## Calculated values of layer spacing, ionisation energy and electron affinity across sheets that contain iodine

The table below collects the layer spacing, ionisation energy and electron affinity for 10 sheets that contain iodine. Every value comes from a PBE+D3(BJ) calculation carried out in VASP 6.6.1.

```
crystal                          form  layer spacing (Å)  ionisation energy (eV)  electron affinity (eV)
CdI2                         2 layers              6.855                     6.3                     3.9
SnPb3I8                      2 layers              7.069                     6.0                     3.8
InAgI4                       2 layers              6.744                     5.5                     4.9
BiSbI6                       2 layers              6.938                     6.1                     4.0
LiIO4                        3 layers              3.064                     8.7                     6.7
MgI2               parallel, I over I              7.518                     6.3                     2.8
CuI      turned 180°, I over a hollow              7.082                     4.7                     2.8
NiI2                         4 layers              6.478                     5.1                     5.0
PbI2                         4 layers              6.993                     6.1                     3.8
BiI3                         2 layers              6.916                     6.4                     3.9
```

Across the table, crystals with a larger layer spacing tend to have a smaller electron affinity, although the trend is not strict. One departure from this trend is BiSbI6: its layer spacing of 6.938 Å is larger than that of CdI2 (6.855 Å), yet its electron affinity, 4.0 eV, is larger than the 3.9 eV of CdI2. Of all entries, MgI2 has the largest layer spacing, at 7.518 Å, while LiIO4 has the smallest layer spacing, at 3.064 Å.